## Table of distance to the site's neighbours, substitution energy and density of states near the Fermi level for vanadium-doped crystals

Below are the distance to the site's neighbours, substitution energy and density of states near the Fermi level of 9 vanadium-doped crystals. None of these numbers are measured. They come from r2SCAN calculations done in the unnamed code.

```
crystal    crystal structure                                                               defect  mean distance to neighbours (Å)  substitution energy (eV)  DOS within 0.4 eV of the Fermi level (states/eV per atom)
Nb3Au2                I4/mmm                                            V-doped, cell of 25 atoms                            3.001                     0.320                                                      0.637
Ti5Si3              P6_3/mcm                                            V-doped, cell of 48 atoms                            2.563                     0.044                                                      0.631
WMo                     C2/m                                            V-doped, cell of 24 atoms                            2.718                    -0.504                                                      0.503
Ti3Al8W                 Amm2                                            V-doped, cell of 36 atoms                            2.785                     0.756                                                      0.481
ZrHfTi2N4               C2/m                                            V-doped, cell of 32 atoms                            2.182                     1.602                                                      0.402
Ta2NbC3                P-3m1                                            V-doped, cell of 24 atoms                            2.201                     0.526                                                      0.334
TiTaCN                   R3m                                            V-doped, cell of 52 atoms                            2.167                     1.432                                                      0.322
ReO3                  P6_322  V-doped, +1.5% biaxial strain in the (0001) plane, cell of 24 atoms                            1.899                    -1.682                                                      0.263
ZrB2                  P6/mmm                                            V-doped, cell of 24 atoms                            2.484                     1.777                                                      0.172
```

Of all the entries, V-doped Nb3Au2 comes out with the highest density of states near the Fermi level (0.637 states/eV per atom) and V-doped ZrB2 with the lowest (0.172 states/eV per atom). If you compare densities of states near the Fermi level and distances to the site's neighbours, the crystals with the higher densities of states near the Fermi level mostly also have the larger distances to the site's neighbours. V-doped Ti5Si3 and V-doped Ti3Al8W are a case where the trend breaks. Although V-doped Ti5Si3 has the higher density of states near the Fermi level, at 0.631 states/eV per atom versus 0.481 states/eV per atom, its distance to the site's neighbours is smaller, at 2.563 Å versus 2.785 Å. The defects are neutral, and their energies are for atoms exchanged with the pure elements.